### Table of volume per atom and density for crystals of space group Cmcm

VASP was used with PBE to calculate the volume per atom and density of 17 crystals of space group Cmcm. The table gives the results. Mean atomic mass depends only on the formula. It is not a result of the calculations.

| crystal | volume per atom (Å³) | mean atomic mass (u) | density (g/cm³) |
|---|---|---|---|
| Rb | 94.48 | 85.47 | 1.50 |
| Ca | 42.44 | 40.08 | 1.57 |
| Al2H | 13.57 | 18.32 | 2.24 |
| AlH | 10.11 | 13.99 | 2.30 |
| LiGeN | 11.73 | 31.19 | 4.42 |
| SrO | 19.25 | 51.81 | 4.47 |
| VSi2 | 13.17 | 35.70 | 4.50 |
| CaSn2O5 | 14.83 | 44.69 | 5.00 |
| BaTe | 41.96 | 132.47 | 5.24 |
| Sn2PbS3 | 25.94 | 90.13 | 5.77 |
| ZrPd2Se5 | 24.94 | 87.36 | 5.82 |
| RuAs3 | 22.82 | 81.46 | 5.93 |
| BTe | 19.13 | 69.20 | 6.01 |
| SiBi2Te5 | 36.63 | 135.51 | 6.14 |
| Pb | 32.78 | 207.20 | 10.50 |
| WSn | 19.98 | 151.28 | 12.57 |
| Au | 17.99 | 196.97 | 18.18 |

The mean atomic mass tends to follow the density. It is mostly higher where the density is higher. VSi2 is an exception. Its density is higher than that of Rb, 4.50 g/cm³ against 1.50 g/cm³. Yet its mean atomic mass is lower, 35.70 u against 85.47 u. Compared with VSi2, Rb has heavier atoms. It is nevertheless the less dense crystal. Its atoms are spread out more, at 94.48 Å³ per atom against 13.17 Å³. Density depends on mean atomic mass and volume per atom, and here the volume dominates. Another counterexample is BTe compared with BaTe. BTe has the higher density (6.01 g/cm³ vs. 5.24 g/cm³). Its mean atomic mass is lower (69.20 u vs. 132.47 u). Density is mean atomic mass divided by volume per atom. BaTe has the higher mean atomic mass. Its volume per atom is also larger, 41.96 Å³ against 19.13 Å³ for BTe. The volume difference is large enough to make BaTe the less dense crystal. For Au, the density is 18.18 g/cm³. No other crystal here reaches that. At the other end stands Rb, with 1.50 g/cm³.